# Data for crystals of two elements: maximum zone-centre phonon frequency without LO shift, density and mean nearest-neighbour distance

The 14 crystals of two elements below are listed with their maximum zone-centre phonon frequency without LO shift, density and mean nearest-neighbour distance, computed by PBEsol in Quantum ESPRESSO.

| crystal | structure | max. phonon at Γ, no LO shift (cm⁻¹) | density (g/cm³) | mean nearest-neighbour distance (Å) |
|---|---|---|---|---|
| AlP | wurtzite | 434.02 | 2.4 | 2.3650 |
| CsCl | P6_3/mmc | 108.49 | 2.8 | 3.3659 |
| Si5Sn | I-4m2 | 476.29 | 3.2 | 2.4022 |
| Rb2S | Pnma | 189.81 | 3.3 | 3.2522 |
| SrSi | Cmcm | 353.42 | 3.6 | 2.8420 |
| Al2Mo | I4/mmm | 316.95 | 5.5 | 2.6686 |
| YAs | rock salt | 190.84 | 5.7 | 2.8751 |
| AlNi | P4/mmm | 304.27 | 6.1 | 2.4787 |
| BSb | zinc blende | 594.85 | 6.2 | 2.2624 |
| FeNi | CsCl type | 218.49 | 8.6 | 2.4310 |
| Nb7Mo | I4/mmm | 233.05 | 9.0 | 2.8067 |
| AlPd3 | Cu3Au type | 243.59 | 10.1 | 2.7239 |
| ZrHf | CsCl type | 160.15 | 10.4 | 3.0356 |
| Ir2P | antifluorite | 331.28 | 16.3 | 2.3957 |

- Of the crystals listed, Ir2P has the highest density (16.3 g/cm³) and AlP the lowest (2.4 g/cm³).
- Sorting by density does not bring the values of maximum zone-centre phonon frequency without LO shift into any recognizable order.
- AlNi (density 6.1 g/cm³) and BSb (density 6.2 g/cm³) are nearly equal in density but not in maximum zone-centre phonon frequency without LO shift, which is 304.27 cm⁻¹ for AlNi and 594.85 cm⁻¹ for BSb.